### Computed longitudinal speed of sound and elastic constant C44 of crystals that contain lanthanum

For 16 crystals that contain lanthanum, the longitudinal speed of sound and elastic constant C44 given here were computed with SevenNet-0, using SevenNet 0.13.0.

```
crystal,structure,longitudinal speed of sound (km/s),C44 (GPa)
La3Si2N3O4,I-4m2,6.741,113.21
LaTiAl2O6,P-3m1,7.037,110.08
SrLaTiAlO6,F-43m,7.388,108.72
LaLuAl2O6,P4/mmm,6.837,108.59
CaLaAlO4,I4mm,6.901,87.79
NaLaTi2O6,P4/mmm,7.614,72.62
LaScO3,cubic perovskite,6.966,70.34
LaCuO3,cubic perovskite,6.210,67.56
LaCe2O3,P-3m1,5.082,63.83
BaLaAlO4,I4mm,5.631,57.69
LaHS,P4/nmm,4.979,35.61
LaLuPCl,R3m,3.697,26.21
LaTiSO2,P4/mmm,6.276,25.28
LaAl2,cubic Laves,4.241,12.00
KLaO2,P6_3/mmc,5.600,11.94
LaPbO,P4/nmm,2.994,8.09
```

No crystal here exceeds La3Si2N3O4 in elastic constant C44, and none falls below LaPbO, whose value of 8.09 GPa compares with 113.21 GPa for La3Si2N3O4. On the whole, the elastic constant C44 follows the longitudinal speed of sound. Where the longitudinal speed of sound is higher, the elastic constant C44 is usually higher too. Among the crystals that break the pattern are NaLaTi2O6 and La3Si2N3O4, where a higher longitudinal speed of sound for NaLaTi2O6 (7.614 km/s against 6.741 km/s) goes with a lower elastic constant C44 (72.62 GPa against 113.21 GPa). Another departure from the trend appears with LaTiSO2 and LaCe2O3. Although the longitudinal speed of sound of LaTiSO2 is higher (6.276 km/s compared with 5.082 km/s for LaCe2O3), its elastic constant C44 (25.28 GPa) is lower than that of LaCe2O3 (63.83 GPa). With a longitudinal speed of sound of 5.631 km/s for BaLaAlO4 and 5.600 km/s for KLaO2, the two are close in this respect, whereas the elastic constant C44 is 57.69 GPa for BaLaAlO4 and 11.94 GPa for KLaO2.